# Computed ionisation energy, electron affinity and band gap for films that contain silver

This table holds ionisation energy, electron affinity and band gap for 9 films that contain silver. The calculations used PBEsol as implemented in GPAW 26.7.0. Before the calculations, the structures were relaxed with PBE.

| crystal | crystal structure | film | ionisation energy (eV) | electron affinity (eV) | band gap (eV) |
|---|---|---|---|---|---|
| AgIO4(110) | I-42m | 14.7 Å | 6.7 | 6.40 | 0.335 |
| NaAgSe(110) | – | 10 Å, Ag at the surface | 5.6 | 5.08 | 0.483 |
| Tl2Ag2AsCl(100) | Pmn2_1 | 9.2 Å | 4.4 | 3.83 | 0.526 |
| SrAgSeF(100) | P4/nmm | 6.3 Å | 3.7 | 3.14 | 0.553 |
| AgInTe2(100) | P-42_1m | 7.3 Å | 5.0 | 4.28 | 0.723 |
| BaAg2S2(10-11) | P-3m1 | 13.5 Å | 4.8 | 3.97 | 0.849 |
| CuAgBr2(11-20) | P3m1 | 8.3 Å | 5.3 | 4.09 | 1.245 |
| AlAgSeS(010) | Cc | 12.5 Å | 5.8 | 4.19 | 1.621 |
| LiAg3Cl4(100) | C2/m | 12.8 Å | 6.1 | 4.47 | 1.629 |

In most cases, the crystal with the higher ionisation energy also has the larger electron affinity. Compare CuAgBr2(11-20) and AgInTe2(100). CuAgBr2(11-20) has a higher ionisation energy (5.3 eV, against 5.0 eV for AgInTe2(100)), but a smaller electron affinity (4.09 eV, against 4.28 eV). In electron affinity, SrAgSeF(100) sits at the bottom with 3.14 eV. AgIO4(110) sits at the top with 6.40 eV.